The table below lists the mean nearest-neighbour distance and surface energy of 9 films with (10-10) faces, calculated with SevenNet-0 in SevenNet.

| crystal | crystal structure | film | mean nearest-neighbour distance (Å) | surface energy (J/m²) |
|---|---|---|---|---|
| ZrTi2N3(10-10) | P-3m1 | 5.4 Å | 1.99 | 2.23 |
| MoC(10-10) | NiAs type | 10.1 Å | 2.15 | 2.16 |
| TaNbC2(10-10) | P-3m1 | 10.8 Å | 2.22 | 2.09 |
| Al3Ni2(10-10) | P-3m1 | 3.5 Å | 2.35 | 1.87 |
| MgO(10-10) | wurtzite | 14.3 Å | 1.95 | 1.27 |
| AgAu(10-10) | R-3m | 5.9 Å | 2.82 | 0.82 |
| MnBi(10-10) | NiAs type | 14.9 Å | 2.85 | 0.61 |
| Li5Mg(10-10) | P-62m | 9.1 Å | 2.95 | 0.37 |
| CoSe(10-10) | NiAs type | 12.3 Å | 2.40 | 0.30 |

With 2.95 Å, the mean nearest-neighbour distance of Li5Mg(10-10) is the largest in the table. That of MgO(10-10), 1.95 Å, is the smallest. Crystals with a higher surface energy tend to have a smaller mean nearest-neighbour distance.

MoC(10-10) and MgO(10-10) run against this tendency. MoC(10-10) has the higher surface energy of the two (2.16 J/m² and 1.27 J/m²), while its mean nearest-neighbour distance is larger (2.15 Å and 1.95 Å). A further exception is MnBi(10-10) against CoSe(10-10): its surface energy is higher (0.61 J/m² against 0.30 J/m²), yet its mean nearest-neighbour distance is larger (2.85 Å against 2.40 Å).